Worked example: degree of spin polarisation near the Fermi level, density of states near the Fermi level and maximum atomic spin moment of crystals of space group Pmm2

The table below lists the calculated degree of spin polarisation near the Fermi level, density of states near the Fermi level and maximum atomic spin moment of 6 crystals of space group Pmm2, obtained with RPBE in SIESTA. The crystal structures used here had previously been relaxed with PBE. The mean atomic mass is not a calculated result: it follows directly from the formula.

| crystal | mean atomic mass (u) | degree of spin polarisation (%) | DOS within 0.2 eV of the Fermi level (states/eV per atom) | max. spin moment of an atom (μB) |
|---|---|---|---|---|
| TaCo2Ni | 89 | 41 | 0.8 | 1.42 |
| FeCo2Ni | 58 | 65 | 0.8 | 2.66 |
| MnFeCo2Ni4 | 58 | 42 | 0.8 | 3.22 |
| NbCo2Ni | 67 | 38 | 0.9 | 1.46 |
| Co2NiMo | 68 | 21 | 1.2 | 1.38 |
| MnCo2Ni | 58 | 3 | 1.4 | 2.72 |

Maximum atomic spin moment and mean atomic mass tend to move in opposite directions here, a larger maximum atomic spin moment mostly coming with a lower mean atomic mass. Compare TaCo2Ni with Co2NiMo. With 1.42 μB against 1.38 μB, TaCo2Ni has the larger maximum atomic spin moment, and still its mean atomic mass is higher: 89 u against 68 u. Of all entries, MnFeCo2Ni4 shows the largest maximum atomic spin moment (3.22 μB), while Co2NiMo shows the smallest (1.38 μB).